Listed are 15 crystals of space group R-3m and their formation energy and density. The calculations used LDA and were carried out in VASP 6.6.1. The mean atomic mass is given for reference. It is derived from the formula, not computed.

\begin{tabular}{lrrr}
\hline
crystal & formation energy (eV/atom) & density (g/cm³) & mean atomic mass (u) \\
\hline
NaPF4 & -2.2665 & 3.200 & 21.7 \\
Zr6TiN7 & -2.1672 & 7.293 & 49.5 \\
NaSmS2 & -1.7902 & 4.473 & 59.4 \\
SrHfN2 & -1.7741 & 8.935 & 73.5 \\
Zr3V2CN4 & -1.6233 & 7.107 & 44.4 \\
Ti3NbC4 & -0.8745 & 5.898 & 35.6 \\
TiSnN2 & -0.7791 & 6.864 & 48.6 \\
Hf2Al3Ir & -0.7136 & 10.845 & 105.0 \\
Sn3Pb4Se7 & -0.4892 & 7.706 & 124.1 \\
Cd5Te3Se2 & -0.3156 & 7.501 & 110.3 \\
KCd4P3 & -0.1806 & 5.268 & 72.7 \\
NiPt2IrSi2 & -0.1492 & 13.253 & 116.2 \\
FeIr & -0.0502 & 16.557 & 124.0 \\
Fe3Co4 & -0.0127 & 9.972 & 57.6 \\
Au4C3 & 1.6555 & 14.140 & 117.7 \\
\hline
\end{tabular}

Among these crystals, FeIr has the highest density (16.557 g/cm³) and NaPF4 the lowest density (3.200 g/cm³). There is a broad trend in the table. A higher density tends to go with a higher mean atomic mass, though not in every case. Compare Zr3V2CN4 with NaSmS2. With 7.107 g/cm³ against 4.473 g/cm³, Zr3V2CN4 has the higher density. Its mean atomic mass, however, is lower, at 44.4 u against 59.4 u. The volume per atom explains the difference. For NaSmS2 it is 22.04 Å³, for Zr3V2CN4 it is 10.36 Å³. That is enough to make NaSmS2 the less dense crystal, even with its heavier atoms.